### Ionisation energy, minimum direct gap and surface energy for a set of films that contain nitrogen

I ran r2SCAN calculations in VASP 6.6.1 for 11 films that contain nitrogen. The table gives the resulting ionisation energy, minimum direct gap and surface energy for each of them.

| crystal | crystal structure | film | ionisation energy (eV) | minimum direct gap (eV) | surface energy (J/m²) |
|---|---|---|---|---|---|
| GaAlN2(11-20) | P3m1 | 6.3 Å | 6.03 | 2.7 | 2.20 |
| AlN(10-10) | wurtzite | 8.1 Å | 5.81 | 3.1 | 2.42 |
| LiSi2N3(110) | Cmc2_1 | 13.8 Å | 5.69 | 4.4 | 1.88 |
| Al2PN(11-20) | P3m1 | 6.9 Å | 5.49 | 2.0 | 0.46 |
| ZnSiN2(11-20) | P3m1 | 6.1 Å | 5.48 | 1.7 | 1.22 |
| Al2In2P3N(11-20) | P3m1 | 9.6 Å | 5.45 | 1.1 | 0.71 |
| ScInN2(010) | Pmc2_1 | 6.1 Å | 5.38 | 1.9 | 1.36 |
| Al2GaInN4(100) | I-4 | 4.5 Å | 4.60 | 1.1 | 2.48 |
| Sc2AlIn3N6(010) | C2/m | 14.4 Å | 3.93 | 0.6 | 2.05 |
| Y2GaInN4(11-20) | R-3m | 8.4 Å | 3.87 | 1.1 | 1.88 |
| YN(001) | rock salt | 22.1 Å | 3.35 | 0.6 | 1.14 |

In this table, ionisation energy and surface energy are not related in any clear way. The surface energy ranges from 0.46 J/m² for Al2PN(11-20) up to 2.48 J/m² for Al2GaInN4(100).